Below are the band gap and minimum optical phonon frequency of 9 crystals of four elements. The values come from r2SCAN calculations done in VASP, not from measurement.

| crystal | structure | band gap (eV) | min. optical phonon at Γ (cm⁻¹) |
|---|---|---|---|
| In4Sb2AsP | P3m1 | 0.000 | 29.4 |
| AlInSbN | P-4m2 | 0.000 | 35.4 |
| InCdSbS | R3m | 0.000 | 37.0 |
| Al6Sb3As2P | P3m1 | 0.784 | 38.9 |
| Al2In2Sb3As | Pmm2 | 0.728 | 43.2 |
| LaAlPbO4 | I4mm | 2.762 | 55.2 |
| Al2Ga2SbP3 | Pm | 0.828 | 71.1 |
| InBAsP | Pmm2 | 0.000 | 92.3 |
| TaNb2VN4 | Pmm2 | 0.000 | 181.6 |

In this table, the minimum optical phonon frequency and the band gap show no clear relation. Splitting the table helps here: 6 crystals contain antimony, with a mean minimum optical phonon frequency of 42.5 cm⁻¹, while the other crystals average 109.7 cm⁻¹.